Using the unnamed code at the r2SCAN level, the work function and net spin moment per atom were worked out for 9 films that contain chromium, as the table shows. The structures used here had first been relaxed with PBE.

```
crystal            crystal structure                     film  work function (eV)  net moment per atom (μB)
Cr2Ni5Mo3Si5(110)                  –  10 Å, Cr at the surface                 4.6                       0.7
CrAgTe2(11-20)                   R3m                    4.1 Å                 5.1                       0.8
Cr2NiTe4(001)                   C2/m                   11.9 Å                 4.8                       1.0
NbCrP(001)                      Pnma                    3.7 Å                 4.1                       0.3
Cr3Te4(001)                     C2/m                   18.4 Å                 5.0                       1.4
CrSb2(101)                    I4/mcm                    4.3 Å                 4.2                       1.3
Li2CrO3(010)                      Cc                   12.7 Å                 5.3                       0.3
CrAs(010)                       Pnma                    5.4 Å                 4.7                       1.5
MnCr2Te6(001)                      –   8 Å, Cr at the surface                 5.1                       0.8
```

In this table, the net spin moment per atom and the work function showed no clear relation to each other.